For 10 point defects in crystals that contain tellurium I ran PBE calculations in the unnamed code. The table gives the resulting substitution energy, distance to the site's neighbours and maximum gap near the Fermi level.

| crystal | crystal structure | defect | substitution energy (eV) | mean distance to neighbours (Å) | max. gap near the Fermi level (eV) |
|---|---|---|---|---|---|
| Cd2TeSe | R3m | I-doped, −1.2% biaxial strain in the (0001) plane, cell of 28 atoms | 0.371 | 3.06 | 0.2 |
| Bi2Sb2As2Te7Se2 | – | Br-doped, sheet, cell of 30 atoms | −0.211 | 3.25 | 0.3 |
| HgTe | P3_221 | I-doped, cell of 24 atoms | 0.035 | 3.01 | 0.4 |
| Bi3SbTe6 | – | Mn-doped, sheet, cell of 20 atoms | 0.660 | 2.86 | 0.5 |
| CdTe | wurtzite | As-doped, cell of 36 atoms | 1.460 | 2.63 | 0.6 |
| GaInHgTe4 | I-4 | Cd-doped, cell of 35 atoms | 0.584 | 2.85 | 0.6 |
| Ga2TeS2 | I4_1md | Pb-doped, cell of 30 atoms | 1.497 | 2.84 | 1.0 |
| MgMnTe2 | P-4m2 | Ga-doped, cell of 32 atoms | 1.569 | 2.81 | 1.0 |
| Mg4TeSe3 | R3m | Br-doped, −3% biaxial strain in the (0001) plane, cell of 32 atoms | 1.654 | 2.78 | 1.1 |
| Zr2TeSO2 | P2_1 | N-doped, cell of 24 atoms | 1.963 | 1.99 | 1.4 |

The substitution energy is highest for N-doped Zr2TeSO2, with 1.963 eV, and lowest for Br-doped Bi2Sb2As2Te7Se2, with −0.211 eV. A higher substitution energy tends to go with a larger maximum gap near the Fermi level, though not in every case. I-doped Cd2TeSe and Br-doped Bi2Sb2As2Te7Se2 go against this. I-doped Cd2TeSe has the higher substitution energy (0.371 eV against −0.211 eV), yet its maximum gap near the Fermi level is smaller: 0.2 eV against 0.3 eV. I treat the defects as neutral and take the pure elements as the source and sink of atoms.